# Table of calculated mean nearest-neighbour distance and surface energy: films that contain magnesium

This memo collects calculated mean nearest-neighbour distance and surface energy for 11 films that contain magnesium. The calculations were run with MACE-MPA-0 in MACE.

```
crystal          crystal structure    film  mean nearest-neighbour distance (Å)  surface energy (J/m²)
MgHg2Te3(100)                I-4m2   9.2 Å                                 2.80                   0.15
MgScGa(110)           half-Heusler   6.8 Å                                 2.77                   1.00
Mg2AgPt(110)                P4/mmm   4.4 Å                                 2.74                   0.95
MgZnCd2Te4(010)                 Cm  11.5 Å                                 2.74                   0.19
MgCdSe2(11-20)                P3m1   6.5 Å                                 2.57                   0.35
MgS(110)                 rock salt  14.6 Å                                 2.54                   0.81
MgNi2P(100)                   Pnma   9.6 Å                                 2.33                   1.51
MgO(001)                 rock salt  12.7 Å                                 2.12                   0.70
MgZnO2(11-20)                 R-3m   7.6 Å                                 2.07                   1.72
Mg3Zn2O5(100)                 C2/m   4.3 Å                                 1.91                   2.22
MgSiN2(110)                  I-42d   6.5 Å                                 1.78                   2.22
```

The surface energy and the mean nearest-neighbour distance mostly move in opposite directions. A crystal with a higher surface energy usually has a smaller mean nearest-neighbour distance. Compare MgScGa(110) and MgCdSe2(11-20): the surface energy is higher for MgScGa(110) (1.00 J/m² as opposed to 0.35 J/m²), yet the mean nearest-neighbour distance of MgScGa(110) is larger, at 2.77 Å against 2.57 Å. Of the crystals in the table, MgHg2Te3(100) has the largest mean nearest-neighbour distance, at 2.80 Å, and MgSiN2(110) has the smallest, at 1.78 Å.